This table holds calculated values of the volume per atom, transverse speed of sound and density of states near the Fermi level for 10 elemental crystals. The calculations were done in SIESTA at the WC level.

```json
[
  {"crystal": "Au (fcc)", "volume per atom (Å³)": 17.4, "transverse speed of sound (km/s)": 1.16, "DOS within 0.2 eV of the Fermi level (states/eV per atom)": 0.28},
  {"crystal": "Sn (I4/mmm)", "volume per atom (Å³)": 27.2, "transverse speed of sound (km/s)": 1.39, "DOS within 0.2 eV of the Fermi level (states/eV per atom)": 0.54},
  {"crystal": "Ag (fcc)", "volume per atom (Å³)": 16.9, "transverse speed of sound (km/s)": 1.90, "DOS within 0.2 eV of the Fermi level (states/eV per atom)": 0.26},
  {"crystal": "Ti (fcc)", "volume per atom (Å³)": 16.7, "transverse speed of sound (km/s)": 2.45, "DOS within 0.2 eV of the Fermi level (states/eV per atom)": 1.65},
  {"crystal": "W (bcc)", "volume per atom (Å³)": 15.8, "transverse speed of sound (km/s)": 2.87, "DOS within 0.2 eV of the Fermi level (states/eV per atom)": 0.45},
  {"crystal": "Ge (diamond)", "volume per atom (Å³)": 23.5, "transverse speed of sound (km/s)": 2.97, "DOS within 0.2 eV of the Fermi level (states/eV per atom)": 0.02},
  {"crystal": "Ni (fcc)", "volume per atom (Å³)": 10.5, "transverse speed of sound (km/s)": 3.14, "DOS within 0.2 eV of the Fermi level (states/eV per atom)": 1.63},
  {"crystal": "Fe (bcc)", "volume per atom (Å³)": 11.0, "transverse speed of sound (km/s)": 3.33, "DOS within 0.2 eV of the Fermi level (states/eV per atom)": 0.92},
  {"crystal": "Co (fcc)", "volume per atom (Å³)": 10.5, "transverse speed of sound (km/s)": 3.43, "DOS within 0.2 eV of the Fermi level (states/eV per atom)": 1.13},
  {"crystal": "Fe (hcp)", "volume per atom (Å³)": 9.9, "transverse speed of sound (km/s)": 4.63, "DOS within 0.2 eV of the Fermi level (states/eV per atom)": 1.18}
]
```

Fe (hcp) has the highest transverse speed of sound of the table, 4.63 km/s. At the other end is Au, with 1.16 km/s. There is a general tendency for the volume per atom to be smaller in crystals whose transverse speed of sound is higher. Not every pair follows this. Although Ge has a higher transverse speed of sound than Ag (2.97 km/s against 1.90 km/s), its volume per atom is larger (23.5 Å³ against 16.9 Å³).